**Calculated work function, maximum atomic spin moment and surface energy of films that contain oxygen**

The table below lists the work function, maximum atomic spin moment and surface energy of 8 films that contain oxygen, all calculated with PBEsol in GPAW.

| crystal | crystal structure | film | work function (eV) | max. spin moment of an atom (μB) | surface energy (J/m²) |
|---|---|---|---|---|---|
| CeZnSbO(100) | P4/nmm | 6.1 Å | 3.0 | 0.7 | 0.825 |
| VAlO3(0001) | R-3 | 13.6 Å | 3.4 | 1.7 | 1.737 |
| CeBiS2O(100) | P4/nmm | 4.0 Å | 3.8 | 0.6 | 0.457 |
| TiCoO3(0001) | R-3 | 13.8 Å | 4.8 | 2.5 | 0.940 |
| TaCrO4(100) | Cmmm | 6.5 Å | 5.0 | 2.4 | 1.431 |
| TiVO4(100) | P-42_1m | 6.8 Å | 5.4 | 1.4 | 0.799 |
| VO2(100) | rutile | 4.5 Å | 5.5 | 1.0 | 0.829 |
| CrSnO4(100) | Cmmm | 13.0 Å | 7.1 | 2.1 | 1.146 |

In these crystals, a higher surface energy generally goes along with a larger maximum atomic spin moment. Comparing VAlO3(0001) with TiCoO3(0001) shows a departure from the tendency: VAlO3(0001) has the higher surface energy (1.737 J/m² versus 0.940 J/m²) but the smaller maximum atomic spin moment (1.7 μB versus 2.5 μB). Among all entries, the largest maximum atomic spin moment is found for TiCoO3(0001) and the smallest maximum atomic spin moment for CeBiS2O(100), with values of 2.5 μB and 0.6 μB respectively.